**Mean nearest-neighbour distance, density and density of states near the Fermi level for a set of crystals of space group P6_3/mmc**

Using PBEsol in GPAW 26.7.0, we obtained the mean nearest-neighbour distance, density and density of states near the Fermi level of 13 crystals of space group P6_3/mmc. The table shows them.

| crystal | mean nearest-neighbour distance (Å) | density (g/cm³) | DOS within 0.2 eV of the Fermi level (states/eV per atom) |
|---|---|---|---|
| AgAu2 | 2.7154 | 16.02 | 0.253 |
| MnInO3 | 1.9805 | 6.27 | 0.162 |
| WMoN2 | 2.1579 | 12.94 | 0.359 |
| ZrIr3 | 2.7363 | 18.14 | 0.704 |
| Nb2Al | 2.6875 | 7.01 | 0.745 |
| Ni2Si | 2.3119 | 7.55 | 0.555 |
| Pt2Si | 2.5054 | 15.83 | 0.421 |
| InCoCu | 2.5247 | 9.43 | 0.691 |
| Sc3Al | 3.0248 | 3.21 | 1.505 |
| ScReC2 | 2.1667 | 10.07 | 0.054 |
| Pd2Si | 2.5276 | 9.59 | 0.465 |
| Hf2CS | 2.3679 | 11.44 | 0.172 |
| Cu3P | 2.3105 | 7.43 | 0.077 |

A trend links the two properties. When the mean nearest-neighbour distance is larger, the density of states near the Fermi level is usually higher as well. Compare AgAu2 with Ni2Si. The mean nearest-neighbour distance of AgAu2 is larger, at 2.7154 Å against 2.3119 Å. But its density of states near the Fermi level is lower, at 0.253 states/eV per atom against 0.555 states/eV per atom. Consider Ni2Si 0.555 states/eV per atom, Pd2Si 0.465 states/eV per atom, Pt2Si 0.421 states/eV per atom. Here one element is replaced by the next one down its group. Each step lowers the density of states near the Fermi level. For density of states near the Fermi level, Sc3Al stands at the top with 1.505 states/eV per atom. ScReC2 stands at the bottom with 0.054 states/eV per atom.